This section treats 14 crystals that contain lutetium. The table gives their density, mean nearest-neighbour distance and formation energy, each computed with SevenNet-0 in SevenNet.

```
crystal      structure  density (g/cm³)  mean nearest-neighbour distance (Å)  formation energy (eV/atom)
LuYSc2O6         P-6m2             5.51                                2.112                       −3.59
Lu2Zr2O7         Fd-3m             7.48                                2.144                       −3.43
Lu2ScAlO6         I4/m             7.76                                1.974                       −3.31
LuAlO3             R-3             7.51                                1.970                       −3.29
LuScSi2O7         C2/m             4.78                                1.735                       −3.26
Ca2LuTaO6       P4/mmm             6.32                                2.155                       −3.02
Lu2AlGaO6           Cm             7.47                                1.935                       −2.95
LuGaO3          I4/mcm             8.90                                2.011                       −2.61
LaLuCO             R3m             8.56                                2.425                       −1.66
Na3LuCdSe4       P-43m             4.21                                2.766                       −0.98
LuTaSe4          P-4m2             7.98                                2.751                       −0.98
KCaLuH6          P-6m2             4.00                                2.268                       −0.39
SrLuAl4Ge4        P2/m             5.00                                2.642                       −0.38
LuIn3       Cu3Au type             8.76                                3.265                       −0.34
```

The table shows a general tendency for the mean nearest-neighbour distance to rise as the formation energy rises. Compare Lu2AlGaO6 with Lu2Zr2O7. The formation energy of Lu2AlGaO6 is higher (−2.95 eV/atom against −3.43 eV/atom), while its mean nearest-neighbour distance is smaller (1.935 Å against 2.144 Å).